# Computed substitution energy and distance to the site's neighbours for a set of point defects in crystals that contain carbon

The table lists 13 point defects in crystals that contain carbon with their substitution energy and distance to the site's neighbours, calculated with PET-OMat-S in UPET.

```
crystal   crystal structure                                                               defect  substitution energy (eV)  mean distance to neighbours (Å)
HfC               rock salt                                           Na-doped, cell of 32 atoms                       6.9                            2.439
HfMoCN                 P3m1                                           Na-doped, cell of 36 atoms                       3.2                            2.397
Ta3NbC3                 R3m                                            P-doped, cell of 28 atoms                       1.7                            2.384
Si5C3                 P-43m                                           In-doped, cell of 32 atoms                       4.0                            2.362
HfTiC                  Cmmm                                           Zr-doped, cell of 24 atoms                       0.3                            2.267
Si3GeC2                  Pm                                            P-doped, cell of 24 atoms                      −0.8                            2.252
TaC               rock salt                                           Cr-doped, cell of 32 atoms                       1.8                            2.202
Ti2GaC             P6_3/mmc                                            B-doped, cell of 32 atoms                       1.3                            2.159
NbWSi2C4               P3m1                                            B-doped, cell of 32 atoms                       0.7                            2.097
TaWSi2C4               P3m1                                            B-doped, cell of 32 atoms                       1.2                            2.060
TiSiC2                 P3m1                                           Al-doped, cell of 36 atoms                       0.6                            2.052
VSiC2                   R3m                                           Fe-doped, cell of 28 atoms                       1.0                            1.948
SiC                    Imm2  N-doped, +2.25% biaxial strain in the (110) plane, cell of 32 atoms                      −1.1                            1.945
```

The substitution energy and the distance to the site's neighbours tend to increase together. Against the tendency, the distance to the site's neighbours of B-doped TaWSi2C4 is smaller than that of Zr-doped HfTiC (2.060 Å against 2.267 Å), although B-doped TaWSi2C4 has the higher substitution energy (1.2 eV against 0.3 eV). An exception is also observed between Fe-doped VSiC2 and P-doped Si3GeC2. With substitution energy values of 1.0 eV and −0.8 eV, the higher substitution energy belongs to Fe-doped VSiC2. However, the distance to the site's neighbours of Fe-doped VSiC2 (1.948 Å) is smaller than that of P-doped Si3GeC2 (2.252 Å). The distance to the site's neighbours ranges from 1.945 Å for N-doped SiC to 2.439 Å for Na-doped HfC. The energies listed are for neutral defects, with the pure elements as the source and sink of the exchanged atoms.